**Table of volume per atom and elastic constant C12 for crystals that contain nitrogen**

Calculations with MACE-MPA-0 in MACE were carried out for 9 crystals that contain nitrogen, and the resulting volume per atom and elastic constant C12 are tabulated below.

| crystal | volume per atom (Å³) | C12 (GPa) |
|---|---|---|
| Hf3Si3N8 (P-6) | 13.42 | 156.0 |
| TaCrWN3 (P3m1) | 9.89 | 200.5 |
| La3YN (Pm-3m) | 28.59 | 35.8 |
| Nb3CN2 (P-6m2) | 11.19 | 251.3 |
| Ti8Al2C3N3 (P-3m1) | 11.72 | 113.3 |
| HfSi5N8 (I-4) | 10.66 | 323.6 |
| HgSiBiN (P3m1) | 23.42 | 47.1 |
| ZrWN (P3m1) | 13.83 | 129.3 |
| InN (zinc blende) | 16.21 | 93.9 |

A tendency is seen for the volume per atom to be smaller in crystals whose elastic constant C12 is higher. Hf3Si3N8 does not follow this tendency. Compared with Ti8Al2C3N3, it has the higher elastic constant C12 (156.0 GPa against 113.3 GPa), but the larger volume per atom (13.42 Å³ against 11.72 Å³).